## Computed minimum optical phonon frequency, effective hole mass and effective electron mass of crystals that contain aluminium

This file holds minimum optical phonon frequency, effective hole mass and effective electron mass for 10 crystals that contain aluminium. The values come from PBE+D3 calculations run in CP2K. Mean atomic mass comes from the chemical formula, not from the calculations.

```
crystal            min. optical phonon at Γ (cm⁻¹)  mean atomic mass (u)  hole mass (mₑ)  electron mass (mₑ)
AlGaIn2O6 (R3)                                 134                 42.23            1.97                0.21
Al3InP4 (P-43m)                                 97                 39.96            0.35                0.48
Al2AsP (P3m1)                                   87                 39.96            0.35                0.42
Al4SbAs3 (P-43m)                                83                 56.81            0.20                0.15
AlBSbAs (R3m)                                   79                 58.62            0.21                0.33
Al4SbAsP2 (Pmm2)                                71                 45.82            0.37                0.27
Al2SbAs (P3m1)                                  57                 62.66            0.22                0.10
LiAlBr4 (P-4m2)                                 27                 58.92            0.50                0.19
AlInCu2Te4 (I-4)                                24                 97.41            0.14                0.05
Al2GaAs2P (I-4m2)                              −38                 50.75            0.22                0.13
```

As a rule of thumb, a larger effective electron mass comes with a higher minimum optical phonon frequency in this table. Some crystals do not follow it. The trend does not hold for Al2AsP and AlGaIn2O6. Effective electron mass: 0.42 mₑ for Al2AsP, 0.21 mₑ for AlGaIn2O6. Minimum optical phonon frequency: 87 cm⁻¹ for Al2AsP, 134 cm⁻¹ for AlGaIn2O6. So Al2AsP has the larger effective electron mass, but its minimum optical phonon frequency is lower. Al4SbAsP2 and Al4SbAs3 also break the trend. Effective electron mass: 0.27 mₑ for Al4SbAsP2, 0.15 mₑ for Al4SbAs3. Minimum optical phonon frequency: 71 cm⁻¹ for Al4SbAsP2, 83 cm⁻¹ for Al4SbAs3. So Al4SbAsP2 has the larger effective electron mass but the lower minimum optical phonon frequency. The highest minimum optical phonon frequency belongs to AlGaIn2O6 (134 cm⁻¹). The lowest minimum optical phonon frequency belongs to Al2GaAs2P (−38 cm⁻¹). A negative phonon frequency in this table is an imaginary frequency. It shows that the structure, as given, is not stable.